# Computed values of density, formation energy and volume per atom for crystals of space group R-3m that contain silicon

For 9 crystals of space group R-3m that contain silicon, the table gives the density, formation energy and volume per atom as calculated with PBE in CP2K 2026.2. Only the mean atomic mass comes from the formula. It is not an outcome of the calculations.

| crystal | density (g/cm³) | formation energy (eV/atom) | volume per atom (Å³) | mean atomic mass (u) |
|---|---|---|---|---|
| Ti2SiN | 4.514 | -1.1506 | 12.68 | 34.46 |
| V2SiC | 5.072 | -0.4625 | 11.62 | 35.49 |
| CoPdPt2Si8 | 7.004 | -0.3347 | 15.41 | 65.02 |
| TiTaSi2 | 7.092 | -0.2866 | 16.68 | 71.25 |
| CoRu3Si8 | 5.572 | -0.2601 | 14.57 | 48.90 |
| CoNiSi2Ge2 | 6.170 | -0.2112 | 14.31 | 53.18 |
| TaVSi2 | 7.571 | -0.0295 | 15.79 | 72.02 |
| Ta2Nb2WSi5 | 8.634 | -0.0043 | 16.77 | 87.20 |
| Si4Ge | 2.920 | 0.0149 | 21.04 | 36.99 |

As a tendency, the volume per atom is larger in those crystals whose formation energy is higher. The tendency does not hold for CoNiSi2Ge2 and CoPdPt2Si8. Although CoNiSi2Ge2 has a higher formation energy (-0.2112 eV/atom, compared with -0.3347 eV/atom), its volume per atom is smaller: 14.31 Å³ against 15.41 Å³. The volume per atom ranges from 11.62 Å³ for V2SiC to 21.04 Å³ for Si4Ge. Some of these crystals exist only on paper, and calculations of this kind do not reveal which of them can be made.